**Calculated effective electron mass and band gap of crystals that contain oxygen**

Using SIESTA, the effective electron mass and band gap of 15 crystals that contain oxygen were calculated with vdW-DF-cx. The results are tabulated below. All structures had previously been relaxed using PBE. Values of mean atomic mass are taken from the formula and were not calculated.

| crystal | structure | mean atomic mass (u) | electron mass (mₑ) | band gap (eV) |
|---|---|---|---|---|
| Ga3InCu4O8 | P-3m1 | 44 | 0.5 | 0.454 |
| HfCd2PbO6 | I4/m | 71 | 0.2 | 0.584 |
| Sr2ZrPbO6 | P4/mbm | 57 | 0.3 | 1.109 |
| ZrHfCd2O6 | I4/m | 59 | 0.3 | 1.161 |
| SiGe2SnO8 | Cmm2 | 35 | 0.2 | 1.167 |
| HfSn3O8 | Pmm2 | 55 | 0.2 | 1.283 |
| HfTiPb2O6 | P4/mmm | 74 | 0.8 | 1.695 |
| TiSnPb2O6 | Pmm2 | 68 | 0.6 | 1.706 |
| TiSnPb2O6 | P4/mmm | 68 | 0.7 | 1.851 |
| Ba2SrTi3O9 | Amm2 | 43 | 0.8 | 2.196 |
| LiMg6GaO8 | P4/mmm | 22 | 0.4 | 2.349 |
| SnSiO4 | C2 | 35 | 0.7 | 2.447 |
| SrHfSnPbO6 | Pmmm | 69 | 0.5 | 3.075 |
| LaYTa2O8 | P2 | 60 | 1.8 | 3.858 |
| HfO2 | P2_1/c | 70 | 1.4 | 3.913 |

In general, the band gap is larger where the effective electron mass is larger. An exception is seen for Ga3InCu4O8 and HfSn3O8: Ga3InCu4O8 has the larger effective electron mass of the two (0.5 mₑ against 0.2 mₑ), yet its band gap is smaller (0.454 eV against 1.283 eV). Against the tendency as well, a band gap of 1.695 eV is computed for HfTiPb2O6, which is smaller than the 3.075 eV of SrHfSnPbO6, although the effective electron mass of HfTiPb2O6 (0.8 mₑ) is larger than that of SrHfSnPbO6 (0.5 mₑ). HfO2 shows the largest band gap of the table and Ga3InCu4O8 the smallest.